Point defects in crystals that contain aluminium and their density of states near the Fermi level and distance to the site's neighbours

This section treats 14 point defects in crystals that contain aluminium. The table gives their density of states near the Fermi level and distance to the site's neighbours, each computed with r2SCAN in VASP 6.6.1.

| crystal | crystal structure | defect | DOS within 0.4 eV of the Fermi level (states/eV per atom) | mean distance to neighbours (Å) |
|---|---|---|---|---|
| Al2Cu | CdI2 type | 12.5% Zn | 0.28 | 2.738 |
| NaAlSi | P4/nmm | 12.5% Mg | 0.15 | 3.258 |
| Cr2AlC | P6_3/mmc | Sn-doped, cell of 32 atoms | 0.82 | 2.772 |
| AlRu | CsCl type | 25% Sb | 0.44 | 2.630 |
| AlIr | CsCl type | Mn-doped, cell of 32 atoms | 0.12 | 2.513 |
| AlAg4 | R-3m | 6.25% In | 0.28 | 2.927 |
| YAl3 | Cu3Au type | 12.5% Ca | 0.29 | 3.001 |
| Al2Pt | antifluorite | 25% Zn | 0.34 | 2.585 |
| Ta4AlC3 | P6_3/mmc | 25% Hg | 0.28 | 3.083 |
| AlGa5PN5 | P3m1 | 20% O | 0.12 | 2.041 |
| TiNbAlC | P-3m1 | W-doped, cell of 32 atoms | 0.34 | 2.103 |
| Ti4AlSi3 | I4/mmm | 8.33% As | 0.58 | 2.791 |
| BaAl9Fe2 | P6/mmm | 16.7% Au | 0.41 | 2.608 |
| NbAlMo2 | Ama2 | 25% Ti | 0.67 | 2.910 |

In this table the distance to the site's neighbours and the density of states near the Fermi level show no clear relation.